# Calculated band gap and effective hole mass: crystals of space group Cm that contain sulfur

What the table holds is the band gap and effective hole mass of 10 crystals of space group Cm that contain sulfur, and every value comes from a PBEsol calculation run in GPAW. For the structures, we used ones already relaxed with r2SCAN, a separate method from the one used here.

```
crystal      band gap (eV)  hole mass (mₑ)
K2Na2H4SeS3          2.739           0.857
K2Na2H4Se3S          2.418           0.789
PbSb2S3O3            1.744           1.178
CaCu2SiSeS3          1.382           0.690
ZnCu2SiSeS3          0.943           0.473
Zn3CdTeSe2S          0.778           0.216
Pb6Te3SeS2           0.637           0.172
MgPb4Se2S3           0.608           0.211
ZnCd3TeSe2S          0.511           0.166
Zn3CdTeSeS2          0.387           0.239
```

On the whole, band gap and effective hole mass go up together, in the sense that crystals whose band gap is larger mostly have a larger effective hole mass. One exception is Pb6Te3SeS2 against Zn3CdTeSeS2: Pb6Te3SeS2 has the larger band gap (0.637 eV against 0.387 eV), yet its effective hole mass is smaller, 0.172 mₑ against 0.239 mₑ. Split the table into the 4 crystals that contain tellurium and the others, and the mean effective hole mass is 0.198 mₑ for the first group and 0.700 mₑ for the second. Of all the crystals here, PbSb2S3O3 gives the largest effective hole mass, 1.178 mₑ, and ZnCd3TeSe2S the smallest effective hole mass, 0.166 mₑ.

Measured band gaps are usually larger than those calculated with PBEsol.